The density of states near the Fermi level and defect formation energy of point defects in crystals that contain silicon

This section turns to 17 point defects in crystals that contain silicon, whose density of states near the Fermi level and defect formation energy were computed with PBE as implemented in VASP 6.6.1 and are listed in the table that follows.

```
crystal	crystal structure	defect	DOS within 0.4 eV of the Fermi level (states/eV per atom)	defect formation energy (eV)
Ca2Si3C	R32	Ca vacancy (next to 2 C, 6 Ca and 12 Si), cell of 23 atoms	0.295	2.14
HfCoNiSi2	I-4m2	Hf vacancy, cell of 24 atoms	0.670	3.61
PtIrSi2	P2_1/m	Ir interstitial, cell of 33 atoms	0.236	2.39
NiPtSiGe	P2_1/m	Ge-on-Pt antisite, cell of 32 atoms	0.383	2.60
Ni3Pt5Si6Ge2	Pm	Ni vacancy (site 2 of 3), cell of 31 atoms	0.308	1.45
Ni3PtSi4	Pm	Ni vacancy (site 2 of 3), cell of 31 atoms	0.302	1.80
Si7Ge2C5	Cm	Ge vacancy (site 1 of 2), cell of 27 atoms	0.134	0.69
CoNiSi4	R-3m	Co-on-Si antisite (next to 3 Co, 1 Ni and 6 Si), cell of 36 atoms	0.315	1.06
Ti2SiGe	C2/m	Ti-on-Ge antisite, +2.4% biaxial strain in the (001) plane, cell of 36 atoms	0.722	-0.24
Cr3Si	Pm-3n	Si-on-Cr antisite, cell of 32 atoms	0.727	0.49
Li2ZnSi3	P3m1	Li vacancy (10-fold site), cell of 23 atoms	0.164	0.82
Si4GeC3	P-43m	Si-on-Ge antisite, cell of 32 atoms	0.101	-0.38
Si3Ge2C	Imm2	Ge-on-C antisite, cell of 30 atoms	0.074	-0.21
HgSiSeC	–	Si vacancy, sheet, cell of 35 atoms	0.351	0.14
V2Si3C5	P3m1	C-on-Si antisite (site 2 of 3), cell of 40 atoms	0.386	3.66
W2SiGe	Pmm2	Si vacancy, cell of 31 atoms	0.454	3.28
W3Si4Ge2	Fmm2	Ge-on-W antisite (next to 2 Ge and 8 Si), cell of 27 atoms	0.250	4.34
```

Of all the crystals listed, the Ge-on-W antisite in W3Si4Ge2 shows the highest defect formation energy (4.34 eV), while the lowest defect formation energy belongs to the Si-on-Ge antisite in Si4GeC3 (-0.38 eV). In this table, the defect formation energy and the density of states near the Fermi level do not appear to be related in any clear way. Although the defect formation energy of the Hf vacancy in HfCoNiSi2 (3.61 eV) is almost identical to that of the C-on-Si antisite in V2Si3C5 (3.66 eV), the two differ markedly in density of states near the Fermi level, with 0.670 states/eV per atom against 0.386 states/eV per atom.

The defects considered here are neutral, and their energies refer to atoms exchanged with the pure elements.